A comparison of crystals of space group F-43m by maximum zone-centre phonon frequency without LO shift, formation energy and minimum optical phonon frequency

I used VASP with PBE to calculate the maximum zone-centre phonon frequency without LO shift, formation energy and minimum optical phonon frequency for 10 crystals of space group F-43m. The table gives the values I obtained.

| crystal | max. phonon at Γ, no LO shift (cm⁻¹) | formation energy (eV/atom) | min. optical phonon at Γ (cm⁻¹) |
|---|---|---|---|
| Cu2AuBi | 88 | 0.27 | 41.12 |
| Mg2GaTl | 182 | 0.05 | 74.81 |
| In2AuBi | 90 | 0.03 | 38.05 |
| K2InTl | 123 | −0.07 | 61.14 |
| MgScTlAg | 199 | −0.25 | 77.53 |
| CsClO4 | 1013 | −0.66 | 22.91 |
| Hf5SiN8 | 822 | −1.45 | 42.49 |
| BaNaTiBiO6 | 722 | −2.05 | −97.74 |
| Mg4SiSnO8 | 757 | −2.49 | 160.61 |
| CaHfMoO6 | 921 | −2.70 | −176.09 |

I found the highest formation energy for Cu2AuBi, at 0.27 eV/atom, while the lowest belongs to CaHfMoO6, at −2.70 eV/atom. Crystals with a higher formation energy mostly have a lower maximum zone-centre phonon frequency without LO shift, though this is a tendency and not a strict rule. For CsClO4 and Mg4SiSnO8, the relation is reversed. The formation energy of CsClO4 is higher (−0.66 eV/atom against −2.49 eV/atom), but its maximum zone-centre phonon frequency without LO shift is higher (1013 cm⁻¹ against 757 cm⁻¹).

The negative entries among the phonon frequencies are imaginary frequencies. Their presence tells me that this form of the structure is not stable.